## Films that contain titanium: calculated work function and mean nearest-neighbour distance

The work function and mean nearest-neighbour distance of 8 films that contain titanium were calculated with r2SCAN, using the unnamed plane-wave code, and are collected in the table.

```
crystal	crystal structure	film	work function (eV)	mean nearest-neighbour distance (Å)
TiMo(010)	–	12 Å, Ti at the surface	4.6	2.680
TiTa3(110)	Fm-3m	4.7 Å	4.5	2.649
TiN(110)	rock salt	4.5 Å	3.1	2.049
MgTi(110)	CsCl type	9.4 Å	3.7	2.782
TiVSi4(010)	Amm2	7.0 Å	4.6	2.437
Ti3Ta2Si10(001)	–	11 Å, Ta at the surface	4.2	2.545
Ti2TaNbSi4(010)	–	10 Å, Nb at the surface	4.1	2.461
TiB2(10-11)	P6/mmm	10.1 Å	4.5	1.924
```

Within the present data, the work function gives no clear indication of the mean nearest-neighbour distance.